The table summarizes r2SCAN results from GPAW 26.7.0 for the surface energy and minimum direct gap of 10 films with (010) faces that contain oxygen.

```
crystal         crystal structure    film  surface energy (J/m²)  minimum direct gap (eV)
Al4CO4(010)                Cmc2_1   8.6 Å                  2.708                      0.9
AlAgO2(010)                Pna2_1   6.9 Å                  1.544                      1.5
V2O5(010)                    Pmmn   5.8 Å                  0.769                      2.1
NaNO2(010)                   Imm2   8.1 Å                  0.447                      2.2
HfSiO4(010)                  Cmmm  13.1 Å                  1.384                      2.2
SnSiO4(010)                  Cmmm  12.9 Å                  1.391                      2.3
HfO2(010)                  P2_1/c   7.7 Å                  2.900                      2.4
Ta2O5(010)                   Cmmm  19.5 Å                  0.822                      2.4
ZrSiGe2O8(010)               Cmmm   9.6 Å                  1.155                      2.4
TiO2(010)                    Pbcn  11.2 Å                  1.118                      3.0
```

The highest surface energy in the table belongs to HfO2(010) (2.900 J/m²), and the lowest to NaNO2(010) (0.447 J/m²). We find no consistent pattern linking the surface energy to the minimum direct gap in this table.